**Minimum direct gap and ionisation energy of films that contain bismuth**

Listed below are 6 films that contain bismuth with their minimum direct gap and ionisation energy, all calculated in the unnamed plane-wave code with r2SCAN+D3(BJ).

```
crystal          crystal structure    film  minimum direct gap (eV)  ionisation energy (eV)
InBiO3(11-20)                  R3c   8.8 Å                      2.6                   6.102
SrAgBiSe3(010)              P2_1/m  10.4 Å                      1.7                   5.572
BaBiClO2(100)                 Cmcm   8.7 Å                      2.1                   4.817
AlInBiAs(11-20)                R3m  20.1 Å                      0.5                   4.682
Li9Bi2Sb(001)                 Immm  14.0 Å                      1.2                   3.985
BaAgBi(11-20)             P6_3/mmc   9.8 Å                      0.6                   3.589
```

As a rule, the minimum direct gap is larger where the ionisation energy is higher, with some exceptions. SrAgBiSe3(010) has a higher ionisation energy than BaBiClO2(100) (5.572 eV against 4.817 eV). Its minimum direct gap, at 1.7 eV, is nevertheless smaller than the 2.1 eV of BaBiClO2(100). The minimum direct gap ranges from 0.5 eV for AlInBiAs(11-20) to 2.6 eV for InBiO3(11-20).